# Maximum atomic spin moments of crystals that contain manganese

To get a feel for how such data can be read, we start from a table of 10 crystals that contain manganese. Their maximum atomic spin moments were calculated with PBE in GPAW. It is important to know that the atomic positions and cell shapes came from an earlier relaxation with PBEsol. One column needs no calculation at all: the mean atomic mass comes straight from the formula of each crystal.

| crystal | max. spin moment of an atom (μB) | mean atomic mass (u) |
|---|---|---|
| Mn3GaN (Pm-3m) | 0.9 | 49.71 |
| V3Mn3SnPb (P-6m2) | 1.3 | 80.44 |
| Mn3CuC (Pm-3m) | 2.2 | 48.07 |
| MnCu3N (P4/mmm) | 2.9 | 51.92 |
| MnNi9Pt2 (P-3m1) | 3.3 | 81.11 |
| MnFeTe2 (P-3m1) | 3.3 | 91.50 |
| MnFe2Ni5Pt4 (P4mm) | 3.4 | 103.37 |
| Mn2FePt3 (Pmmm) | 3.5 | 125.16 |
| MnAu3 (Cmmm) | 3.8 | 161.46 |
| MnCdTe2 (R3m) | 4.2 | 105.64 |

Reading down the column, we find that the maximum atomic spin moment is largest for MnCdTe2, at 4.2 μB, and smallest for Mn3GaN, at 0.9 μB. The mean atomic mass and the maximum atomic spin moment generally go up together here: where the mean atomic mass is higher, the maximum atomic spin moment is usually larger too. We should not expect the rule to hold for every pair. For Mn3GaN and Mn3CuC, the mean atomic mass values are 49.71 u and 48.07 u, so Mn3GaN has the higher one, but the maximum atomic spin moment values are 0.9 μB and 2.2 μB, and the maximum atomic spin moment of Mn3GaN is smaller. A similar mean atomic mass does not guarantee a similar maximum atomic spin moment, as V3Mn3SnPb and MnNi9Pt2 show. With 80.44 u and 81.11 u, their mean atomic mass hardly differs, but the maximum atomic spin moment is 1.3 μB and 3.3 μB respectively.